## Computed formation energy, volume per atom and density of states near the Fermi level for a set of crystals that contain aluminium

The 9 crystals that contain aluminium considered here were each calculated with r2SCAN, using the unnamed code, and their formation energy, volume per atom and density of states near the Fermi level are collected in the table.

| crystal | structure | formation energy (eV/atom) | volume per atom (Å³) | DOS within 0.2 eV of the Fermi level (states/eV per atom) |
|---|---|---|---|---|
| AlAg8 | I4/mmm | -0.015 | 17.014 | 0.26 |
| NbAl2 | I4/mmm | -0.170 | 16.274 | 0.61 |
| MgAl2Cu | Cmcm | -0.195 | 16.218 | 0.27 |
| Ti2AlCu | P3m1 | -0.096 | 15.426 | 0.53 |
| AlPt2 | P6_3/mmc | -0.843 | 14.740 | 0.29 |
| Ti6ZnAlC2 | P4/mmm | -0.650 | 14.376 | 0.57 |
| TiAl2Mo3C2 | P3m1 | -0.403 | 13.287 | 0.36 |
| AlCuRh2 | Pmm2 | -0.424 | 13.229 | 0.52 |
| NbAl5Co4 | P4/mmm | -0.506 | 12.306 | 0.47 |

The formation energy ranges from -0.843 eV/atom for AlPt2 to -0.015 eV/atom for AlAg8. For most pairs of crystals in the table, the one with the larger volume per atom also has the higher formation energy. An exception is AlPt2. Its volume per atom (14.740 Å³) is larger than that of AlCuRh2 (13.229 Å³), yet its formation energy, -0.843 eV/atom, is lower than the -0.424 eV/atom of AlCuRh2.